Crystals that contain thallium: calculated formation energy, elastic constant C44 and maximum zone-centre phonon frequency without LO shift

The following table summarises calculated formation energy, elastic constant C44 and maximum zone-centre phonon frequency without LO shift for 11 crystals that contain thallium, obtained with r2SCAN in VASP.

```json
[
  {"crystal": "InTlTe2", "structure": "I4/mcm", "formation energy (eV/atom)": -0.49, "C44 (GPa)": 13, "max. phonon at Γ, no LO shift (cm⁻¹)": 186},
  {"crystal": "InTlS2", "structure": "I4/mcm", "formation energy (eV/atom)": -0.69, "C44 (GPa)": 10, "max. phonon at Γ, no LO shift (cm⁻¹)": 337},
  {"crystal": "KTlI2", "structure": "P-3m1", "formation energy (eV/atom)": -1.33, "C44 (GPa)": 10, "max. phonon at Γ, no LO shift (cm⁻¹)": 115},
  {"crystal": "KTlBr2", "structure": "P-3m1", "formation energy (eV/atom)": -1.55, "C44 (GPa)": 12, "max. phonon at Γ, no LO shift (cm⁻¹)": 129},
  {"crystal": "ScTlSe2", "structure": "R-3m", "formation energy (eV/atom)": -1.46, "C44 (GPa)": 29, "max. phonon at Γ, no LO shift (cm⁻¹)": 265},
  {"crystal": "Lu3TlC", "structure": "Pm-3m", "formation energy (eV/atom)": -0.67, "C44 (GPa)": 77, "max. phonon at Γ, no LO shift (cm⁻¹)": 407},
  {"crystal": "TlI", "structure": "CsCl type", "formation energy (eV/atom)": -0.85, "C44 (GPa)": 7, "max. phonon at Γ, no LO shift (cm⁻¹)": 29},
  {"crystal": "GaTlSb2", "structure": "P-4m2", "formation energy (eV/atom)": -0.05, "C44 (GPa)": 26, "max. phonon at Γ, no LO shift (cm⁻¹)": 208},
  {"crystal": "InTlSe2", "structure": "I4/mcm", "formation energy (eV/atom)": -0.67, "C44 (GPa)": 12, "max. phonon at Γ, no LO shift (cm⁻¹)": 232},
  {"crystal": "KTlCl2", "structure": "P-3m1", "formation energy (eV/atom)": -1.67, "C44 (GPa)": 13, "max. phonon at Γ, no LO shift (cm⁻¹)": 160},
  {"crystal": "AlTlAsP", "structure": "P3m1", "formation energy (eV/atom)": -0.23, "C44 (GPa)": 27, "max. phonon at Γ, no LO shift (cm⁻¹)": 371}
]
```

On the whole, the maximum zone-centre phonon frequency without LO shift follows the elastic constant C44, with crystals of higher elastic constant C44 mostly showing a higher maximum zone-centre phonon frequency without LO shift. A counterexample is provided by InTlTe2, whose elastic constant C44 of 13 GPa is higher than the 10 GPa of InTlS2, while its maximum zone-centre phonon frequency without LO shift of 186 cm⁻¹ is lower than that of InTlS2, which is 337 cm⁻¹. Of the crystals listed, Lu3TlC has the highest elastic constant C44 (77 GPa), while the lowest elastic constant C44 belongs to TlI (7 GPa). A steady rise of the elastic constant C44 is seen in InTlS2 10 GPa, InTlSe2 12 GPa, InTlTe2 13 GPa, a series whose members differ only in one element taken from successive rows of the same group.